The following table gives the calculated Poisson's ratio, density of states near the Fermi level and shear modulus of 13 crystals that contain titanium. The calculations were carried out with PBEsol in VASP.

| crystal | structure | Poisson's ratio | DOS within 0.2 eV of the Fermi level (states/eV per atom) | shear modulus (GPa) |
|---|---|---|---|---|
| TiMoN2 | Pmm2 | 0.21 | 0.1 | 248 |
| HfTi4N5 | Immm | 0.23 | 0.4 | 189 |
| ZrTi3N4 | Pm-3m | 0.24 | 0.4 | 184 |
| TiAl2 | Cmcm | 0.25 | 0.7 | 65 |
| TiRu6Mo | P4/mmm | 0.29 | 1.2 | 145 |
| TiAl2Ir | I-4m2 | 0.32 | 0.5 | 71 |
| Ti3Ru | Cmcm | 0.33 | 1.0 | 60 |
| TiFeSb | half-Heusler | 0.34 | 1.2 | 49 |
| TiGaNi2 | Heusler | 0.36 | 0.8 | 59 |
| Ti3Sn | Cu3Au type | 0.37 | 1.4 | 36 |
| TiV2W | Heusler | 0.37 | 1.7 | 56 |
| Ti3W5 | R32 | 0.40 | 1.1 | 49 |
| Ti3Co4Cu | R-3m | 0.41 | 0.8 | 40 |

Among the crystals listed, Ti3Co4Cu has the highest Poisson's ratio, at 0.41, whereas the lowest Poisson's ratio, 0.21, belongs to TiMoN2. Crystals with a higher Poisson's ratio tend to have a lower shear modulus. Comparison of TiV2W with TiFeSb shows a departure from this pattern. The Poisson's ratio of TiV2W is higher (0.37 compared with 0.34), whereas its shear modulus is higher (56 GPa compared with 49 GPa). Of the crystals listed, 3 contain nitrogen. Their mean Poisson's ratio is 0.23, against 0.34 for the others.